**Table of Poisson's ratio, density, elastic constant C44 and lattice parameter a for crystals with the half-Heusler structure**

Calculated Poisson's ratio, density, elastic constant C44 and lattice parameter a are given here for 7 crystals with the half-Heusler structure. The method is PET-MAD-S 1.6+D3(BJ), and the program is UPET.

```
crystal  Poisson's ratio  density (g/cm³)  C44 (GPa)   a (Å)
TaRuBi            0.3645            13.58       44.1  6.2164
HfPtGe            0.3469            13.08       73.1  6.0959
TaRuP             0.3423            10.53       90.3  5.8234
TaRuAs            0.3408            11.50       81.6  5.9082
ZrPtGe            0.3371            10.27       67.5  6.1452
HfPtSi            0.3267            12.10       81.0  6.0411
LiHgP             0.2628             7.12       41.6  6.0599
```

The table shows a tendency. As the density grows, the Poisson's ratio mostly grows as well. One exception is HfPtSi. Its density of 12.10 g/cm³ exceeds the 10.53 g/cm³ of TaRuP. Its Poisson's ratio, 0.3267, is nevertheless lower than the 0.3423 of TaRuP. The mean Poisson's ratio is 0.3492 for crystals that contain tantalum. There are 3 of them. The remaining crystals average 0.3184.